The table below lists the maximum gap near the Fermi level, outward shift of the neighbours and maximum shift of a host atom of 17 zinc vacancies. All values were calculated with r2SCAN in the unnamed plane-wave code.

```
crystal,crystal structure,defect,max. gap near the Fermi level (eV),mean outward shift of neighbours (Å),max. shift of a host atom (Å)
Zn5Te2S3,C2,"Zn vacancy (site 3 of 3), cell of 39 atoms",1.1,-0.23,0.59
ZnCdSn2As4,I-4,"Zn vacancy, cell of 39 atoms",0.2,-0.23,0.24
Mg2ZnHgO4,Amm2,"Zn vacancy, cell of 31 atoms",1.2,0.62,1.28
Mg3Zn2O5,R-3m,"Zn vacancy, cell of 39 atoms",3.7,0.08,0.10
Zn2InCuSe4,I-42m,"Zn vacancy, cell of 31 atoms",1.0,-0.11,0.12
MgZn2O3,P6_3mc,"Zn vacancy (site 1 of 2), cell of 47 atoms",1.7,0.19,0.21
HgZnTe2,P6_3mc,"Zn vacancy, cell of 31 atoms",0.5,-0.13,0.34
ScZn3GaO6,R3m,"Zn vacancy (site 3 of 3), cell of 32 atoms",2.2,0.27,0.33
Zn4SeS3,P3m1,"Zn vacancy (site 2 of 4), cell of 31 atoms",2.4,-0.06,0.16
ZnHg2Te3,Cm,"Zn vacancy (site 1 of 2), cell of 23 atoms",0.3,-0.14,0.25
Zn2SeS,P3m1,"Zn vacancy (site 4 of 6), cell of 47 atoms",2.0,-0.04,0.20
Zn2SiGeAs4,I-4,"Zn vacancy (site 1 of 2), cell of 39 atoms",1.0,-0.22,0.23
Zn5CdTeSe5,Cm,"Zn vacancy (site 3 of 5), cell of 35 atoms",1.6,-0.08,0.20
MgZn6Te7,R3m,"Zn vacancy (site 2 of 6), cell of 41 atoms",1.5,-0.13,0.22
Zn2CdSe3,P6_3mc,"Zn vacancy (site 1 of 2), cell of 47 atoms",1.3,-0.08,0.28
ZnHg3Se2S2,Pmm2,"Zn vacancy, cell of 31 atoms",0.3,-0.06,0.24
KLaZnH6,P3m1,"Zn vacancy, cell of 53 atoms",2.0,0.23,0.35
```

For the 4 crystals that contain oxygen, the mean outward shift of the neighbours comes to 0.29 Å. The other crystals give a mean of -0.10 Å. In most cases, a larger outward shift of the neighbours goes together with a larger maximum gap near the Fermi level. The Zn vacancy in Mg2ZnHgO4 is an exception to this trend: its outward shift of the neighbours is larger than that of the Zn vacancy in Zn4SeS3 (0.62 Å against -0.06 Å), yet its maximum gap near the Fermi level is smaller (1.2 eV against 2.4 eV).